We calculated the band gap, volume per atom and density of 13 crystals that contain oxygen with PBE. The calculations were run in CP2K 2026.2, and the results are collected in the table below. The mean atomic mass listed here follows from the formula alone and is not an output of the calculations.

```
crystal             mean atomic mass (u)  band gap (eV)  volume per atom (Å³)  density (g/cm³)
Ta2O5 (C2/m)                       63.13           3.30                18.085            5.796
Ba2TiPbO6 (P4/mmm)                 62.57           0.00                15.029            6.913
ZrHf2NbO8 (Pmm2)                   55.76           0.00                11.190            8.274
ZrHf2TiO8 (I-4)                    52.01           3.33                11.101            7.779
Sr2GaSbO6 (Fm-3m)                  46.27           0.35                12.938            5.939
Zn4SnO5 (I-4)                      46.02           1.05                13.783            5.545
CaFe2PbO6 (P4/mmm)                 45.50           0.00                11.429            6.610
NaTi2BiO6 (I-42m)                  42.37           2.05                11.734            5.996
MgZn3O4 (Cm)                       35.56           1.22                12.442            4.745
ZrTiO4 (Pmmm)                      33.85           1.81                11.994            4.686
CdAl2O4 (spinel)                   32.91           2.65                10.901            5.013
Ca2ZrTiO6 (I4/m)                   31.52           2.87                12.531            4.178
Mg4ZrSiO8 (C2/m)                   24.61           3.04                11.221            3.642
```

Broadly, the mean atomic mass follows the density: a higher density mostly goes with a higher mean atomic mass. One exception is ZrHf2TiO8. Its density is higher than that of Ta2O5 (7.779 g/cm³ against 5.796 g/cm³), yet its mean atomic mass is lower (52.01 u against 63.13 u). For Ta2O5, the heavier atoms would by themselves give a higher density than for ZrHf2TiO8. Its atoms, however, take up more room (18.085 Å³ per atom against 11.101 Å³), and this is what makes Ta2O5 the less dense of the two. The density ranges from 3.642 g/cm³ for Mg4ZrSiO8 to 8.274 g/cm³ for ZrHf2NbO8. As a rule, PBE gives band gaps that are smaller than the measured values.